Mean nearest-neighbour distance, energy above the bulk, work function and layer spacing of sheets that contain niobium

Below are the mean nearest-neighbour distance, energy above the bulk, work function and layer spacing of 6 sheets that contain niobium. We calculated them with PBE+D3(BJ), using the unnamed code.

```
crystal          form  mean nearest-neighbour distance (Å)  energy above the bulk (J/m²)  work function (eV)  layer spacing (Å)
NbSnS4       2 layers                                 2.48                         0.430               5.721              5.642
NbSbS4       2 layers                                 2.48                         0.420               5.574              5.590
ZrHf2Nb2S10  2 layers                                 2.50                         0.504               5.704              5.747
NbWSe4       3 layers                                 2.55                         0.655               5.417              6.249
NbSe2        2 layers                                 2.60                         0.585               5.543              6.337
NbWTe4       2 layers                                 2.73                         0.671               4.910              6.732
```

Here mean nearest-neighbour distance and layer spacing mostly rise together. A larger mean nearest-neighbour distance usually comes with a larger layer spacing.